# Table of density, formation energy and mean nearest-neighbour distance for crystals of space group P-43m that contain germanium

PET-OMat-S calculations in UPET 0.3.1 supply the density, formation energy and mean nearest-neighbour distance for the 18 crystals of space group P-43m that contain germanium of this table. Unlike the other columns, the mean atomic mass follows directly from the formula.

| crystal | density (g/cm³) | formation energy (eV/atom) | mean nearest-neighbour distance (Å) | mean atomic mass (u) |
|---|---|---|---|---|
| Ge3C5 | 5.6 | 0.655 | 1.7794 | 34.7 |
| SiGe4C3 | 5.1 | 0.536 | 2.0901 | 44.3 |
| Ti3SiGe4 | 3.9 | 0.420 | 2.4688 | 57.8 |
| GePb7 | 7.8 | 0.289 | 2.8927 | 190.4 |
| SiGe4Pb3 | 6.5 | 0.244 | 2.5947 | 117.5 |
| Nb4GeC3 | 6.0 | 0.173 | 2.1734 | 60.0 |
| Si4Ge3Sn | 4.0 | 0.083 | 2.4634 | 56.1 |
| Ge5Sn3 | 5.2 | 0.041 | 2.5968 | 89.9 |
| SiGe7 | 4.8 | 0.009 | 2.4620 | 67.1 |
| Li4Ga4Si3Ge | 3.7 | −0.176 | 2.5489 | 38.6 |
| Mn8Co4Si3Ge | 7.6 | −0.353 | 2.4358 | 52.0 |
| V4Co4SiGe3 | 6.9 | −0.423 | 2.3657 | 57.1 |
| Mg4GeBr4 | 3.0 | −0.812 | 2.7713 | 54.4 |
| ZrHf3Pt4Ge4 | 11.9 | −0.982 | 2.6709 | 141.5 |
| Zr3HfPt4Ge4 | 10.6 | −1.002 | 2.6773 | 126.9 |
| Ca4GeBr4 | 2.8 | −1.422 | 2.9501 | 61.4 |
| Sr4GeBr4 | 3.3 | −1.517 | 3.0998 | 82.5 |
| Ba4GeBr4 | 3.6 | −1.579 | 3.2601 | 104.6 |

A larger mean nearest-neighbour distance mostly goes with a lower formation energy. GePb7 has a larger mean nearest-neighbour distance than V4Co4SiGe3 (2.8927 Å against 2.3657 Å). Its formation energy, at 0.289 eV/atom, is nevertheless higher than the −0.423 eV/atom of V4Co4SiGe3. SiGe4Pb3 and Mn8Co4Si3Ge form a further exception: SiGe4Pb3 has the larger mean nearest-neighbour distance (2.5947 Å against 2.4358 Å), yet its formation energy is higher than that of Mn8Co4Si3Ge (0.244 eV/atom against −0.353 eV/atom). The calculations do not establish that each of these crystals can be made, and some exist only on paper.